We calculate the change in volume per atom, distance to the site's neighbours and substitution energy of 9 point defects in crystals that contain zirconium with PET-OMat-S, using UPET 0.3.1, and collect the values in the table below.

| crystal | crystal structure | defect | change in volume (%) | mean distance to neighbours (Å) | substitution energy (eV) |
|---|---|---|---|---|---|
| ZrP2 | Pnma | Nb-doped, cell of 24 atoms | −1.34 | 2.68 | 1.4 |
| ZrMoN2 | P-6m2 | Ti-doped, cell of 36 atoms | −1.14 | 2.23 | −0.3 |
| Zr3Ti2Si3 | P6_3/mcm | Hf-doped, cell of 32 atoms | −0.24 | 3.13 | 0.1 |
| ZrV2 | I4_1/amd | Hf-doped, −1.2% biaxial strain in the (001) plane, cell of 24 atoms | −0.22 | 3.06 | −0.1 |
| Zr3TiO8 | I-42m | Hf-doped, cell of 48 atoms | −0.22 | 2.20 | −0.3 |
| Zr2HfN3 | I4/mmm | W-doped, cell of 30 atoms | −0.95 | 2.29 | 3.8 |
| ZrO2 | P4_2/nmc | Nb-doped, cell of 24 atoms | −1.29 | 2.00 | 3.4 |
| ZrHfTi2Si4 | P-1 | In-doped, cell of 32 atoms | 2.06 | 2.79 | 1.9 |
| Zr3GeO8 | I-42m | Lu-doped, cell of 24 atoms | 1.43 | 2.17 | 1.7 |

Comparing the distance to the site's neighbours with the substitution energy, we see no consistent pattern in this table. Each defect is neutral, and its energy counts the atoms it adds or removes against the pure elements.